**Crystals that contain potassium: minimum direct gaps**

We calculated the minimum direct gaps of 14 crystals that contain potassium with PBE0@PBE. The calculations used GPAW 26.7.0. The table gives the results. Structural relaxation was done separately, with PBEsol. The column for mean atomic mass is derived from the formula rather than calculated.

```
crystal,mean atomic mass (u),minimum direct gap (eV)
KH (rock salt),20,5.2
K2O (antifluorite),31,4.6
KYTe2 (R-3m),96,3.8
K4ZnAs2 (R-3m),53,2.2
KNbO3 (Amm2),36,5.3
K2HgO2 (I4/mmm),62,4.5
KYS2 (R-3m),48,4.9
RbKO (P4/nmm),47,3.7
KYO2 (R-3m),40,6.8
KLiTe (P4/nmm),58,4.0
KTaO3 (cubic perovskite),54,5.2
KYSe2 (R-3m),71,4.5
KAgB2H8 (P3m1),15,5.3
KLiTa2Se6 (R3),88,1.4
```

The minimum direct gap is largest for KYO2, at 6.8 eV, and smallest for KLiTa2Se6, at 1.4 eV. The minimum direct gap largely runs against the mean atomic mass. Crystals with a higher mean atomic mass mostly show a smaller minimum direct gap. KYSe2 and K4ZnAs2 go against this trend. The mean atomic mass of KYSe2 is higher (71 u against 53 u). Yet its minimum direct gap is larger: 4.5 eV against 2.2 eV. K4ZnAs2 and KTaO3 nearly match in mean atomic mass: 53 u against 54 u. In minimum direct gap they do not: 2.2 eV against 5.2 eV.